## Summary of Young's modulus and minimum optical phonon frequency in crystals of space group Imm2

Below are 8 crystals of space group Imm2 with their Young's modulus and minimum optical phonon frequency, all computed at the PET-OMat-S level using UPET.

\begin{tabular}{lrr}
\hline
crystal & Young's modulus (GPa) & min. optical phonon at Γ (cm⁻¹) \\
\hline
Al2InSb2As & 68.2 & 57.5 \\
ZrNb2CN2 & 353.0 & 124.7 \\
GeSn5C4 & 150.4 & 65.0 \\
Al2In3Sb3As2 & 61.7 & 38.0 \\
Ta2GeTe & 170.6 & 98.5 \\
AlGa2As3 & 97.1 & 75.6 \\
Cd5TeSe3S & 41.3 & 30.2 \\
MoSi2C3 & 202.1 & 150.3 \\
\hline
\end{tabular}

The highest minimum optical phonon frequency in the table belongs to MoSi2C3 (150.3 cm⁻¹), the lowest to Cd5TeSe3S (30.2 cm⁻¹). As the Young's modulus rises, the minimum optical phonon frequency mostly rises too, though not in every case. Despite a Young's modulus of 353.0 GPa, higher than the 202.1 GPa of MoSi2C3, ZrNb2CN2 has a minimum optical phonon frequency of 124.7 cm⁻¹, which is lower than the 150.3 cm⁻¹ of MoSi2C3. For the 3 crystals that contain carbon, the mean minimum optical phonon frequency is 113.3 cm⁻¹, compared with 60.0 cm⁻¹ for all other entries.